**Calculated minimum direct gaps of crystals that contain sulfur**

Calculated values of the minimum direct gaps follow for 9 crystals that contain sulfur. The method is LDA, and the program is PySCF 2.15.1. Before these calculations, the structures were relaxed with rev-vdW-DF2. The column of mean atomic mass is derived from the formula and is not a result of the calculations.

```json
[
  {"crystal": "GeS (wurtzite)", "minimum direct gap (eV)": 1.3, "mean atomic mass (u)": 52.3},
  {"crystal": "HgS (P3_221)", "minimum direct gap (eV)": 1.2, "mean atomic mass (u)": 116.3},
  {"crystal": "Sn2SbS2Cl3 (Cmc2_1)", "minimum direct gap (eV)": 0.9, "mean atomic mass (u)": 66.2},
  {"crystal": "PbSnS2 (Pmc2_1)", "minimum direct gap (eV)": 0.8, "mean atomic mass (u)": 97.5},
  {"crystal": "WTeS (Pm)", "minimum direct gap (eV)": 0.8, "mean atomic mass (u)": 114.5},
  {"crystal": "HgSnS2 (R3m)", "minimum direct gap (eV)": 0.7, "mean atomic mass (u)": 95.9},
  {"crystal": "Sn2SeS (P2_1/m)", "minimum direct gap (eV)": 0.7, "mean atomic mass (u)": 87.1},
  {"crystal": "Sn2SeS (Pmc2_1)", "minimum direct gap (eV)": 0.7, "mean atomic mass (u)": 87.1},
  {"crystal": "PbSnS2 (P4mm)", "minimum direct gap (eV)": 0.6, "mean atomic mass (u)": 97.5}
]
```

Between the minimum direct gap and the mean atomic mass there is no clear relation in this data. Highest value of minimum direct gap: GeS, 1.3 eV. Lowest value: PbSnS2 (P4mm), 0.6 eV.